For 10 crystals of space group I4/mmm we calculated the degree of spin polarisation near the Fermi level, density of states near the Fermi level and net spin moment per atom with PBE, using FLEUR, and the results are collected in the table below. Before the calculations, the structures were relaxed with a different method, PBEsol. The mean atomic mass needs no calculation, as it follows from the formula alone.

```json
[
  {"crystal": "Gd2YO2", "mean atomic mass (u)": 87, "degree of spin polarisation (%)": 23.9, "DOS within 0.2 eV of the Fermi level (states/eV per atom)": 1.024, "net moment per atom (μB)": 2.881},
  {"crystal": "Gd2BiO2", "mean atomic mass (u)": 111, "degree of spin polarisation (%)": 10.5, "DOS within 0.2 eV of the Fermi level (states/eV per atom)": 0.140, "net moment per atom (μB)": 2.791},
  {"crystal": "FeCo4", "mean atomic mass (u)": 58, "degree of spin polarisation (%)": 59.0, "DOS within 0.2 eV of the Fermi level (states/eV per atom)": 0.931, "net moment per atom (μB)": 1.773},
  {"crystal": "MgFe2O3", "mean atomic mass (u)": 31, "degree of spin polarisation (%)": 90.6, "DOS within 0.2 eV of the Fermi level (states/eV per atom)": 0.345, "net moment per atom (μB)": 1.332},
  {"crystal": "SrFe2Bi2", "mean atomic mass (u)": 123, "degree of spin polarisation (%)": 5.2, "DOS within 0.2 eV of the Fermi level (states/eV per atom)": 0.502, "net moment per atom (μB)": 0.989},
  {"crystal": "HfCr2CN2", "mean atomic mass (u)": 54, "degree of spin polarisation (%)": 60.9, "DOS within 0.2 eV of the Fermi level (states/eV per atom)": 0.610, "net moment per atom (μB)": 0.835},
  {"crystal": "Nd2CuO4", "mean atomic mass (u)": 59, "degree of spin polarisation (%)": 95.2, "DOS within 0.2 eV of the Fermi level (states/eV per atom)": 1.574, "net moment per atom (μB)": 0.811},
  {"crystal": "Ru2Ge3", "mean atomic mass (u)": 84, "degree of spin polarisation (%)": 5.4, "DOS within 0.2 eV of the Fermi level (states/eV per atom)": 0.708, "net moment per atom (μB)": 0.172},
  {"crystal": "TiAg3", "mean atomic mass (u)": 93, "degree of spin polarisation (%)": 14.0, "DOS within 0.2 eV of the Fermi level (states/eV per atom)": 0.804, "net moment per atom (μB)": 0.110},
  {"crystal": "CeRu2Si2", "mean atomic mass (u)": 80, "degree of spin polarisation (%)": 32.7, "DOS within 0.2 eV of the Fermi level (states/eV per atom)": 1.089, "net moment per atom (μB)": 0.089}
]
```

The highest degree of spin polarisation near the Fermi level in the table belongs to Nd2CuO4, at 95.2 %, while SrFe2Bi2 has the lowest, at 5.2 %. On the whole, crystals with a higher degree of spin polarisation near the Fermi level tend to have a lower mean atomic mass, although the trend is not without exceptions. A counterexample is Nd2CuO4, whose degree of spin polarisation near the Fermi level (95.2 %) is higher than that of HfCr2CN2 (60.9 %) but whose mean atomic mass (59 u) is higher than the value for HfCr2CN2 (54 u). The same holds for TiAg3 relative to Ru2Ge3, where the degree of spin polarisation near the Fermi level is higher for TiAg3 (14.0 % versus 5.4 %) while the mean atomic mass is higher for TiAg3, at 93 u against 84 u.